In the table below are the formation energy, band gap and volume per atom of 8 crystals of space group Pmn2_1 that contain chlorine. These values were not taken from elsewhere but calculated by us with PBE+D3(BJ) in VASP.

| crystal | formation energy (eV/atom) | band gap (eV) | volume per atom (Å³) |
|---|---|---|---|
| InAuAsCl | -0.1758 | 0.00 | 23.13 |
| InAuPCl | -0.1854 | 0.00 | 22.23 |
| InAuSbCl | -0.2149 | 0.00 | 23.99 |
| Al2PCl | -0.5724 | 0.67 | 24.28 |
| Bi2Se2ICl | -0.6358 | 1.41 | 29.89 |
| Bi2S2BrCl | -0.7587 | 1.86 | 26.05 |
| Bi2IClO2 | -1.1697 | 2.08 | 22.60 |
| CuSbCl2F2 | -1.2367 | 0.97 | 18.28 |

Of all the entries, Bi2Se2ICl shows the largest volume per atom, namely 29.89 Å³, and CuSbCl2F2 the smallest, namely 18.28 Å³. No consistent trend links the band gap to the volume per atom across these crystals. The values InAuPCl 22.23 Å³, InAuAsCl 23.13 Å³, InAuSbCl 23.99 Å³ show the volume per atom rising with every step down the group of the one element that changes. It is worth recalling that PBE+D3(BJ) tends to give band gaps below the measured values.